Calculated mean nearest-neighbour distance, electron affinity and ionisation energy of single layers

The following data cover 12 single layers. Their mean nearest-neighbour distance, electron affinity and ionisation energy were calculated with rSCAN, using GPAW.

```json
[
  {"crystal": "CdF2", "mean nearest-neighbour distance (Å)": 2.2448, "electron affinity (eV)": 4.581, "ionisation energy (eV)": 9.1},
  {"crystal": "CdCl2", "mean nearest-neighbour distance (Å)": 2.6436, "electron affinity (eV)": 3.784, "ionisation energy (eV)": 8.4},
  {"crystal": "CuF2", "mean nearest-neighbour distance (Å)": 1.9142, "electron affinity (eV)": 6.467, "ionisation energy (eV)": 8.0},
  {"crystal": "CdBr2", "mean nearest-neighbour distance (Å)": 2.7925, "electron affinity (eV)": 3.758, "ionisation energy (eV)": 7.7},
  {"crystal": "MgI2", "mean nearest-neighbour distance (Å)": 2.9373, "electron affinity (eV)": 2.567, "ionisation energy (eV)": 6.8},
  {"crystal": "CdI2", "mean nearest-neighbour distance (Å)": 3.0125, "electron affinity (eV)": 3.825, "ionisation energy (eV)": 6.7},
  {"crystal": "HfPtS4", "mean nearest-neighbour distance (Å)": 2.4418, "electron affinity (eV)": 5.367, "ionisation energy (eV)": 6.5},
  {"crystal": "GaInSeS", "mean nearest-neighbour distance (Å)": 2.5013, "electron affinity (eV)": 4.444, "ionisation energy (eV)": 6.2},
  {"crystal": "Bi2Se3", "mean nearest-neighbour distance (Å)": 2.9032, "electron affinity (eV)": 5.092, "ionisation energy (eV)": 6.2},
  {"crystal": "GaN", "mean nearest-neighbour distance (Å)": 1.8659, "electron affinity (eV)": 3.148, "ionisation energy (eV)": 5.6},
  {"crystal": "MoSe2", "mean nearest-neighbour distance (Å)": 2.5281, "electron affinity (eV)": 4.113, "ionisation energy (eV)": 5.6},
  {"crystal": "AlBSb2", "mean nearest-neighbour distance (Å)": 2.2523, "electron affinity (eV)": 4.080, "ionisation energy (eV)": 5.0}
]
```

There is no evident connection here between mean nearest-neighbour distance and ionisation energy. Although their mean nearest-neighbour distances are almost equal, at 2.2448 Å and 2.2523 Å, CdF2 and AlBSb2 differ clearly in ionisation energy: 9.1 eV against 5.0 eV.